The table below lists the surface energy, work function and density of states near the Fermi level of 8 films with (101) faces that contain platinum, all calculated with PBEsol in GPAW.

```
crystal,crystal structure,film,surface energy (J/m²),work function (eV),DOS within 0.2 eV of the Fermi level (states/eV per atom)
PdPt(101),P4/mmm,13.5 Å,1.8,5.59,1.925
CoPtSi4(101),P4/mmm,6.4 Å,1.2,4.87,0.209
Pt2Si(101),I4/mmm,6.6 Å,1.5,5.03,0.220
FePt(101),P4/mmm,10.9 Å,2.1,5.18,0.843
PtGe4(101),P4/nbm,7.6 Å,0.7,4.40,0.300
AlPt3(101),I4/mcm,6.7 Å,1.9,5.23,0.852
MnPt(101),P4/mmm,8.9 Å,1.7,4.78,0.601
Al4CuPt(101),P4/mmm,10.1 Å,1.4,4.11,0.397
```

The table showed a tendency for the surface energy to be higher in crystals whose work function was larger. Against this tendency, the surface energy of PdPt(101) (1.8 J/m²) was lower than that of FePt(101) (2.1 J/m²), even though PdPt(101) had the larger work function (5.59 eV against 5.18 eV). At the top of the range for work function stood PdPt(101) with 5.59 eV, and at the bottom stood Al4CuPt(101) with 4.11 eV.